**Crystals of two elements, with calculated elastic constant C13 and melting point**

Listed below are 7 crystals of two elements with their elastic constant C13 and melting point, as calculated with r2SCAN in VASP 6.6.1. Melting points come from a machine-learned potential, with a correction to r2SCAN.

```
crystal  structure  C13 (GPa)  melting point (K)
CdS       wurtzite       44.6               1554
HgS       wurtzite       42.9                802
ZnO       wurtzite      109.4               2015
AlNi     CsCl type       85.6               2070
HfAl3       I4/mmm       53.3               1780
MoB2      P6_3/mmc       89.0               1908
HgSe      wurtzite       35.4                882
```

A higher melting point mostly went together with a higher elastic constant C13. Not every crystal followed this tendency. AlNi, with a melting point of 2070 K, had a higher melting point than ZnO (2015 K), yet its elastic constant C13 of 85.6 GPa was lower than the 109.4 GPa of ZnO.